### Crystals that contain molybdenum compared by volume per atom, formation energy and density

Calculations with PET-MAD-S 1.6 in UPET provided the volume per atom, formation energy and density of 16 crystals that contain molybdenum, which are summarized in the table below.

| crystal | structure | volume per atom (Å³) | formation energy (eV/atom) | density (g/cm³) |
|---|---|---|---|---|
| TiNb2MoN4 | P3m1 | 10.38 | −1.198 | 7.715 |
| Nb2MoN3 | P-6m2 | 10.61 | −1.030 | 8.443 |
| HfNbMo2N4 | P2/m | 10.68 | −0.964 | 10.089 |
| ZrMoCS | P-6m2 | 14.06 | −0.918 | 6.828 |
| Ti2PtMoSi4 | Pm | 14.88 | −0.491 | 6.960 |
| WMoN2 | Pmm2 | 10.10 | −0.319 | 12.656 |
| Ti3Al4Mo3 | Amm2 | 15.84 | −0.265 | 5.655 |
| AlMo3 | Immm | 15.47 | −0.154 | 8.450 |
| TiMo3 | Immm | 15.84 | −0.154 | 8.800 |
| MoGe2 | Pnma | 15.59 | −0.144 | 8.564 |
| WMoC | P2_12_12 | 12.44 | −0.102 | 12.985 |
| PtIrMo6 | P-4m2 | 15.40 | −0.095 | 12.977 |
| TiMo5 | P4/mmm | 15.84 | −0.088 | 9.217 |
| Ru3Mo | P6_3/mmc | 13.99 | −0.080 | 11.848 |
| Nb3Mo5 | C2/m | 16.53 | −0.045 | 9.522 |
| Nb2W3Mo | P3m1 | 16.57 | −0.040 | 13.919 |

Among these crystals, Nb2W3Mo has the largest volume per atom (16.57 Å³), while WMoN2 has the smallest (10.10 Å³). The formation energy and the volume per atom tend to rise together: a higher formation energy usually comes with a larger volume per atom. Against this trend, Ru3Mo has a higher formation energy than Ti3Al4Mo3 (−0.080 eV/atom versus −0.265 eV/atom), and still the volume per atom of Ru3Mo is smaller: 13.99 Å³ against 15.84 Å³.